Computed electron affinity, surface energy, ionisation energy and band gap across films with (100) faces

Here we compare electron affinity, surface energy, ionisation energy and band gap for 9 films with (100) faces. The values come from calculations with PBE, run in Quantum ESPRESSO 7.5.

| crystal | crystal structure | film | electron affinity (eV) | surface energy (J/m²) | ionisation energy (eV) | band gap (eV) |
|---|---|---|---|---|---|---|
| Mg5ZnO6(100) | C2/m | 4.5 Å | 3.36 | 2.2 | 3.918 | 0.56 |
| AlCuH4(100) | Cmmm | 5.9 Å | 4.09 | 0.7 | 4.723 | 0.64 |
| GaIn2Sb3(100) | I-4m2 | 4.6 Å | 4.03 | 0.3 | 4.781 | 0.75 |
| Li4AgCl5(100) | I4/mmm | 5.6 Å | 3.40 | 0.3 | 4.782 | 1.38 |
| Ga2SbAsP2(100) | Imm2 | 3.9 Å | 4.95 | 0.5 | 5.114 | 0.17 |
| Al6Sb2AsP3(100) | C2 | 12.3 Å | 4.31 | 0.6 | 5.217 | 0.91 |
| Cd3TeSeS(100) | Imm2 | 6.6 Å | 4.17 | 0.3 | 5.365 | 1.20 |
| MgCd4Te5(100) | Imm2 | 9.3 Å | 3.85 | 0.2 | 5.418 | 1.57 |
| HfTiO4(100) | I-4m2 | 5.9 Å | 4.05 | 0.7 | 6.626 | 2.57 |

Of all the crystals here, HfTiO4(100) has the highest ionisation energy. Its value is 6.626 eV. The lowest ionisation energy is that of Mg5ZnO6(100), 3.918 eV. In most cases, the band gap is larger when the ionisation energy is higher. This is a tendency, not a law. Take Ga2SbAsP2(100) and AlCuH4(100). Ga2SbAsP2(100) has the higher ionisation energy, 5.114 eV against 4.723 eV. But its band gap is smaller, 0.17 eV against 0.64 eV. This is not the only exception. Al6Sb2AsP3(100) has a higher ionisation energy than Li4AgCl5(100), at 5.217 eV against 4.782 eV. But the band gap of Al6Sb2AsP3(100) is smaller than that of Li4AgCl5(100): 0.91 eV compared with 1.38 eV.